**Transverse speed of sound, maximum zone-centre phonon frequency without LO shift and longitudinal speed of sound of crystals of space group Imm2 that contain selenium**

Tabulated are calculated transverse speed of sound, maximum zone-centre phonon frequency without LO shift and longitudinal speed of sound (PET-OMAD-S, UPET 0.3.1) for 7 crystals of space group Imm2 that contain selenium. Mean atomic masses are taken from the formulas rather than computed.

| crystal | mean atomic mass (u) | transverse speed of sound (km/s) | max. phonon at Γ, no LO shift (cm⁻¹) | longitudinal speed of sound (km/s) |
|---|---|---|---|---|
| Hg5TeSe4 | 145 | 1.28 | 172 | 2.82 |
| Cd4HgTe3Se2 | 119 | 1.50 | 174 | 3.18 |
| MgCd4Te3Se2 | 101 | 1.59 | 277 | 3.38 |
| Cd2HgSe2S | 103 | 1.53 | 252 | 3.41 |
| Cd5TeSe4 | 101 | 1.59 | 190 | 3.45 |
| Zn5TeSe4 | 77 | 2.20 | 225 | 4.15 |
| Zn3TeSeS | 72 | 2.25 | 277 | 4.28 |

In the series Zn5TeSe4 225 cm⁻¹, Cd5TeSe4 190 cm⁻¹, Hg5TeSe4 172 cm⁻¹, the maximum zone-centre phonon frequency without LO shift decreases steadily. Maximum zone-centre phonon frequency without LO shift and transverse speed of sound tend to increase together across the table. Counter to this, the transverse speed of sound of MgCd4Te3Se2 (1.59 km/s) is lower than that of Zn5TeSe4 (2.20 km/s), although MgCd4Te3Se2 has the higher maximum zone-centre phonon frequency without LO shift (277 cm⁻¹ against 225 cm⁻¹).